Calculations with PBEsol in VASP 6.6.1 gave the lattice parameter a and density of the 7 crystals of space group I4/m that contain molybdenum listed here.

```
crystal     a (Å)  density (g/cm³)
Sr2CaMoO6  5.7155            4.971
Ca2ZnMoO6  5.4274            4.846
Ni4Mo      5.6537            9.786
Cu4Mo      5.6483            9.479
Pd4Mo      6.1573           11.950
Li4MoH4    7.4904            2.511
Pt4Mo      6.2003           19.489
```

The lattice parameter a ranged from 5.4274 Å for Ca2ZnMoO6 to 7.4904 Å for Li4MoH4. Between the lattice parameter a and the density, the table revealed no consistent tendency. The lattice parameter a increased at every step along Ni4Mo 5.6537 Å, Pd4Mo 6.1573 Å, Pt4Mo 6.2003 Å, in which only one element changed, moving down its group. Although the lattice parameter a of Pd4Mo (6.1573 Å) was close to that of Pt4Mo (6.2003 Å), the density differed markedly between them, 11.950 g/cm³ against 19.489 g/cm³.